Computed maximum atomic spin moment and maximum gap near the Fermi level of point defects in crystals that contain aluminium

The table lists the maximum atomic spin moment and maximum gap near the Fermi level of 11 point defects in crystals that contain aluminium, which we calculate with PBE0 in VASP. We take the crystal structures as relaxed with PBE and do not relax them again.

```
crystal     crystal structure                                                                defect  max. spin moment of an atom (μB)  max. gap near the Fermi level (eV)
ScAlMgO4                  R3m  Ti-doped, +0.5% biaxial strain in the (0001) plane, cell of 28 atoms                             0.866                                 4.3
AlInO3               P6_3/mmc                                      F interstitial, cell of 31 atoms                             0.539                                 3.1
AlBN2                     R3m                                           B vacancy, cell of 27 atoms                             0.425                                 2.1
GaAlN2                   R-3m                                                               12.5% C                             0.291                                 1.9
Al7InAs2P6                 C2                           middle pair of Ge dopants, cell of 32 atoms                             0.000                                 1.6
Al5As3P2                  R3m                            Al vacancy (site 3 of 5), cell of 69 atoms                             0.289                                 1.5
AlGaInP3                   Cm                                          Ga vacancy, cell of 35 atoms                             0.274                                 1.4
AlInCdO4                  R3m                                            Ag-doped, cell of 28 atoms                             0.283                                 1.2
Hf2VAlO8                  I-4                            Hf vacancy (site 1 of 2), cell of 23 atoms                             0.705                                 1.1
AlGaAg2Te4                I-4                                            Co-doped, cell of 32 atoms                             2.263                                 0.9
Al3SbAs2                 P3m1                            Sb vacancy (site 2 of 2), cell of 35 atoms                             0.064                                 0.8
```

For these crystals, knowing the maximum gap near the Fermi level tells us little about the maximum atomic spin moment.